Mean nearest-neighbour distance, work function and band gap of films that contain fluorine

Calculated values (PBEsol, VASP) of the mean nearest-neighbour distance, work function and band gap for 6 films that contain fluorine follow.

```
crystal        crystal structure    film  mean nearest-neighbour distance (Å)  work function (eV)  band gap (eV)
K2PdF4(001)               I4/mmm  12.8 Å                                2.258               3.018            0.0
CuF2(010)                 P2_1/c  11.6 Å                                1.900               7.272            0.0
ZnCdNF(11-20)               P3m1   8.5 Å                                2.039               4.669            0.0
BaAgF6(11-20)               R-3m  11.3 Å                                2.076               7.756            0.0
MgFeF4(100)                 Cmmm  13.4 Å                                1.979               5.521            0.0
Li2AgF6(100)            P4_2/mnm   4.7 Å                                1.893               8.493            0.0
```

Of all entries, K2PdF4(001) has the largest mean nearest-neighbour distance, at 2.258 Å, and Li2AgF6(100) the smallest, at 1.893 Å. Crystals with a larger work function mostly have a smaller mean nearest-neighbour distance. BaAgF6(11-20) and MgFeF4(100) do not fit. The work function is larger for BaAgF6(11-20) (7.756 eV against 5.521 eV), while the mean nearest-neighbour distance of BaAgF6(11-20) is larger (2.076 Å against 1.979 Å).